**Table of band gap and ionisation energy for films that contain sulfur**

For 13 films that contain sulfur, the band gap and ionisation energy were calculated with PBE+D3(BJ) using CP2K, and the results are collected below. Before these calculations, all structures had been relaxed with PBEsol.

<table>
<tr><th>crystal</th><th>crystal structure</th><th>film</th><th>band gap (eV)</th><th>ionisation energy (eV)</th></tr>
<tr><td>CuSbS2(100)</td><td>Pnma</td><td>15.0 Å</td><td>0.2</td><td>5.018</td></tr>
<tr><td>CdPbS2(10-10)</td><td>R-3m</td><td>3.5 Å</td><td>0.6</td><td>4.273</td></tr>
<tr><td>AgBi2S3Br(010)</td><td>P2_1/m</td><td>8.0 Å</td><td>0.9</td><td>5.236</td></tr>
<tr><td>ZnSiCS(11-20)</td><td>R3m</td><td>9.9 Å</td><td>1.0</td><td>4.876</td></tr>
<tr><td>GaCu2BS4(100)</td><td>I-4</td><td>12.7 Å</td><td>1.2</td><td>5.436</td></tr>
<tr><td>Cd2HgSeS2(11-20)</td><td>P3m1</td><td>8.4 Å</td><td>1.3</td><td>5.708</td></tr>
<tr><td>In2S3(0001)</td><td>R-3c</td><td>5.9 Å</td><td>1.4</td><td>5.992</td></tr>
<tr><td>MgS(110)</td><td>rock salt</td><td>7.3 Å</td><td>1.7</td><td>5.432</td></tr>
<tr><td>CdZnS2(11-20)</td><td>R3m</td><td>5.9 Å</td><td>2.1</td><td>5.925</td></tr>
<tr><td>Cd5TeSeS3(11-20)</td><td>R3m</td><td>4.2 Å</td><td>2.2</td><td>5.669</td></tr>
<tr><td>LiGaS2(100)</td><td>Pna2_1</td><td>9.8 Å</td><td>2.4</td><td>6.091</td></tr>
<tr><td>AgGaS2(110)</td><td>I-42d</td><td>4.0 Å</td><td>2.6</td><td>6.311</td></tr>
<tr><td>ZnS(11-20)</td><td>wurtzite</td><td>5.7 Å</td><td>2.9</td><td>6.237</td></tr>
</table>

The ionisation energy ranges from 4.273 eV for CdPbS2(10-10) up to 6.311 eV for AgGaS2(110). The band gap mostly rises along with the ionisation energy. In2S3(0001) does not fit this tendency. Its ionisation energy is higher than that of Cd5TeSeS3(11-20) (5.992 eV against 5.669 eV), yet its band gap is smaller (1.4 eV against 2.2 eV). Likewise, Cd2HgSeS2(11-20) does not follow the pattern relative to MgS(110). Its ionisation energy is higher (5.708 eV, compared with 5.432 eV for MgS(110)), and yet its band gap of 1.3 eV is smaller than the value of 1.7 eV for MgS(110).